# Computed maximum zone-centre phonon frequency without LO shift and band gap across crystals that contain scandium

This table gathers calculated values of maximum zone-centre phonon frequency without LO shift and band gap for 8 crystals that contain scandium. The calculations used PBE and were run in the unnamed code.

| crystal | structure | max. phonon at Γ, no LO shift (cm⁻¹) | band gap (eV) |
|---|---|---|---|
| Sc2Co3Ru3C2 | P-4m2 | 690 | 0.0 |
| Sc2Cu3Ru3C2 | P-4m2 | 663 | 0.0 |
| MgScTlAg | F-43m | 199 | 0.0 |
| Y2ScInN4 | I-4m2 | 465 | 0.8 |
| ScBiO3 | I4/mcm | 712 | 1.0 |
| LaSc2BiO6 | P-3m1 | 646 | 1.5 |
| ScTaO4 | P-4m2 | 658 | 2.6 |
| Sc2O3 | P-3m1 | 534 | 3.4 |

In this table, the band gap and the maximum zone-centre phonon frequency without LO shift show no clear relation. The maximum zone-centre phonon frequency without LO shift is highest for ScBiO3 (712 cm⁻¹) and lowest for MgScTlAg (199 cm⁻¹).

With PBE, calculated band gaps tend to come out smaller than measured values.